# Calculated ionisation energy, electron affinity and minimum direct gap of films that contain zinc

The table below gives calculated values of the ionisation energy, electron affinity and minimum direct gap for 11 films that contain zinc. All calculations used HSE06 as implemented in VASP 6.6.1. The crystal structures used here had previously been relaxed with PBEsol.

\begin{tabular}{lrrrrr}
\hline
crystal & crystal structure & film & ionisation energy (eV) & electron affinity (eV) & minimum direct gap (eV) \\
\hline
ZnCdHgSe3(11-20) & P3m1 & 4.2 Å & 6.2 & 3.566 & 2.616 \\
MgZnSe2(11-20) & P3m1 & 6.1 Å & 6.6 & 3.060 & 3.531 \\
ZnO(110) & rock salt & 9.1 Å & 6.1 & 4.573 & 1.565 \\
ZnTe(110) & zinc blende & 6.4 Å & 5.7 & 3.486 & 2.693 \\
ZnSe(110) & – & 8 Å, Se at the surface & 6.3 & 3.312 & 3.018 \\
Zn2SeS(100) & Pmn2\_1 & 7.8 Å & 6.7 & 3.069 & 3.597 \\
ZnCdTeSe(11-20) & R3m & 8.6 Å & 6.0 & 3.560 & 2.426 \\
ZnCdSe2(010) & Cm & 8.3 Å & 6.4 & 3.619 & 2.768 \\
MgZnO2(11-20) & P3m1 & 6.5 Å & 6.9 & 3.059 & 3.891 \\
ZnHgSeS(11-20) & P3m1 & 6.0 Å & 6.3 & 3.792 & 2.522 \\
RbKZn2P2(11-20) & – & 8 Å, Rb at the surface & 3.8 & 1.804 & 2.045 \\
\hline
\end{tabular}

- Crystals with a larger minimum direct gap tend to have a higher ionisation energy as well.
- One departure from this trend involves ZnTe(110) and ZnO(110): although the minimum direct gap of ZnTe(110) is larger (2.693 eV versus 1.565 eV), its ionisation energy, 5.7 eV, is lower than that of ZnO(110), 6.1 eV.
- Of the crystals in the table, 7 contain selenium. Their mean ionisation energy is 6.4 eV, whereas that of the others is 5.6 eV.